### Formation energy, volume per atom and density of crystals of four elements

Below are the calculated formation energy, volume per atom and density of 11 crystals of four elements. The calculations used vdW-DF-cx as implemented in SIESTA. The mean atomic mass depends only on the formula of a crystal and is therefore not part of the calculated results.

| crystal | formation energy (eV/atom) | mean atomic mass (u) | volume per atom (Å³) | density (g/cm³) |
|---|---|---|---|---|
| Hf2TiSi3C6 (P31m) | -0.1126 | 46.8 | 12.7 | 6.1 |
| NiPdPtRu (Pmmm) | 0.1429 | 115.3 | 13.5 | 14.2 |
| Nb2CoNiSi2 (R-3m) | -0.1488 | 59.9 | 15.2 | 6.5 |
| InCuAgRh (Pmmm) | -0.0991 | 97.3 | 15.5 | 10.4 |
| AlGaPN (P3m1) | -0.4885 | 35.4 | 15.9 | 3.7 |
| Rb3Cr2AgO8 (P-3m1) | -2.0043 | 42.6 | 17.1 | 4.1 |
| V3Ag2TeS6 (P-62m) | -0.9313 | 57.4 | 17.4 | 5.5 |
| Zr10AlCd6Sn (P-31m) | -0.1417 | 96.2 | 21.3 | 7.5 |
| KAlNCl (R3m) | -0.3064 | 28.9 | 25.9 | 1.9 |
| MgSnTeSe (P4/mmm) | -0.7060 | 87.4 | 27.2 | 5.3 |
| SnBiSbTe4 (R3m) | -0.2317 | 137.1 | 33.3 | 6.8 |

As a rule, though not without exceptions, the density is higher for crystals whose formation energy is higher. A departure from this pattern is seen for KAlNCl and V3Ag2TeS6. Their formation energies are -0.3064 eV/atom and -0.9313 eV/atom, so KAlNCl has the higher formation energy, but the densities are 1.9 g/cm³ and 5.5 g/cm³, so the density of KAlNCl is lower. Separating the table into crystals that contain silver and those that do not gives mean formation energies of -1.0116 eV/atom for the 3 in the first group and -0.2491 eV/atom for the rest.